Worked example: band gaps of crystals that contain oxygen

The values in the table are not measured but calculated: band gaps for 10 crystals that contain oxygen, obtained with HSE03 in the unnamed plane-wave code. Before these calculations, the structures were relaxed with a different method, PBE. The mean atomic mass in the table is simply derived from the formula of each crystal.

| crystal | structure | band gap (eV) | mean atomic mass (u) |
|---|---|---|---|
| Cu2GePbO4 | P-3m1 | 0.000 | 58.9 |
| BaLiPrTeO6 | F-43m | 0.000 | 50.9 |
| BaCdSeO | Pm | 1.067 | 86.2 |
| GaInAg2O4 | P-6m2 | 1.378 | 58.0 |
| LaTi2AuO6 | P4/mmm | 2.230 | 52.8 |
| BaSrTi2O6 | P4mm | 3.026 | 41.7 |
| LaTi2AgO6 | P4/mmm | 3.045 | 43.9 |
| TiNiO3 | R-3 | 3.723 | 30.9 |
| BaLiLaTeO6 | F-43m | 4.659 | 50.7 |
| YAl6InO12 | P1 | 4.902 | 27.9 |

An almost equal mean atomic mass does not guarantee a similar band gap. BaLiPrTeO6 and BaLiLaTeO6 have mean atomic masses of 50.9 u and 50.7 u, yet band gaps of 0.000 eV and 4.659 eV. Here the mean atomic mass and the band gap tend to move in opposite directions. Not every pair follows this. Although GaInAg2O4 has a higher mean atomic mass than BaLiPrTeO6 (58.0 u against 50.9 u), its band gap is larger (1.378 eV against 0.000 eV).

The calculations say nothing about whether each of these crystals can be made. Some of them exist only on paper so far.